None of the values below were measured. The band gap and effective electron mass of these 8 crystals that contain oxygen were calculated with LDA in GPAW.

| crystal | structure | band gap (eV) | electron mass (mₑ) |
|---|---|---|---|
| SiGeSn6O16 | Pmmm | 1.3 | 0.216 |
| ScTaGe2O6 | Fm-3m | 1.7 | 0.277 |
| BaSrHfSnO6 | P4mm | 2.8 | 0.328 |
| Ba2Si2SnO8 | P4bm | 3.0 | 0.444 |
| BaSrZrTiO6 | F-43m | 2.4 | 0.559 |
| Ti3SnO8 | C2/m | 1.7 | 0.725 |
| ZrHf2Si2SnO12 | C2 | 3.8 | 0.904 |
| Hf3SnO8 | P3m1 | 3.9 | 1.084 |

As a rule, band gap and effective electron mass rise together in this table. Not every pair fits. With a band gap of 2.8 eV, BaSrHfSnO6 is ahead of Ti3SnO8 at 1.7 eV, but its effective electron mass of 0.328 mₑ is smaller than the 0.725 mₑ of Ti3SnO8. For effective electron mass, the 3 crystals that contain hafnium average 0.772 mₑ, against 0.444 mₑ for the others. Looking at effective electron mass alone, Hf3SnO8 leads with 1.084 mₑ, and SiGeSn6O16 trails with 0.216 mₑ.